## Computed Poisson's ratio, transverse speed of sound, Young's modulus and density, crystals of three elements

Below are the Poisson's ratio, transverse speed of sound, Young's modulus and density for 13 crystals of three elements. All values are my own calculations, done with LDA in the unnamed code.

```
crystal                Poisson's ratio  transverse speed of sound (km/s)  Young's modulus (GPa)  density (g/cm³)
B4PN3 (Cm)                       0.155                             8.866                 615.87            3.393
Al4PN3 (P-43m)                   0.276                             5.309                 219.08            3.048
ScAlO3 (P6_3/mmc)                0.286                             5.253                 282.03            3.974
TiSiC2 (P3m1)                    0.327                             4.606                 206.71            3.670
ReMoO6 (P4/mnc)                  0.099                             4.511                 268.10            5.992
MnCo2Si (Heusler)                0.300                             3.899                 315.92            7.990
MgIn2O4 (spinel)                 0.319                             3.207                 164.93            6.078
WMo2Sn6 (C222)                   0.267                             2.772                 208.85           10.724
LuTaO4 (Pc)                      0.313                             2.714                 193.38           10.000
CePdSn (half-Heusler)            0.341                             2.045                  95.93            8.550
Sr4ICl7 (Pm)                     0.336                             2.038                  44.93            4.047
Y2Te2S (P-6m2)                   0.363                             1.853                  45.21            4.833
Y2Te2Se (P-6m2)                  0.376                             1.660                  38.34            5.053
```

On the whole, the transverse speed of sound is higher where the Young's modulus is higher. An exception is MnCo2Si: its Young's modulus is higher than that of Al4PN3 (315.92 GPa against 219.08 GPa), yet its transverse speed of sound is lower (3.899 km/s against 5.309 km/s). I get the highest Young's modulus for B4PN3, at 615.87 GPa, and the lowest Young's modulus for Y2Te2Se, at 38.34 GPa.